We calculate the band gap and formation energy of 8 crystals of space group Pmm2 that contain oxygen with r2SCAN, using GPAW, and collect the values in the table below.

```
crystal        band gap (eV)  formation energy (eV/atom)
Ba2ZnGeO5                0.0                     -2.1419
Ba2CdGeO5                0.0                     -2.0061
HfSnPb2O6                3.2                     -2.1720
Hf2TiMoO8                1.0                     -3.1112
ZrHfPb2O6                2.6                     -2.7275
Ba2HgGeO5                0.0                     -1.8252
Sc2NbPb4BiO12            1.2                     -2.1346
Ba2ZrTiO6                2.8                     -3.4776
```

The formation energy hardly separates HfSnPb2O6 (-2.1720 eV/atom) from Sc2NbPb4BiO12 (-2.1346 eV/atom), yet their band gap does: 3.2 eV against 1.2 eV. The formation energy and the band gap largely run against each other: a higher formation energy usually comes with a smaller band gap. An exception is HfSnPb2O6: its formation energy of -2.1720 eV/atom is higher than that of Hf2TiMoO8 (-3.1112 eV/atom), while its band gap of 3.2 eV is larger than that of Hf2TiMoO8 (1.0 eV). For the crystals that contain germanium, 3 in number, the mean band gap is 0.0 eV, while the remaining crystals average 2.2 eV.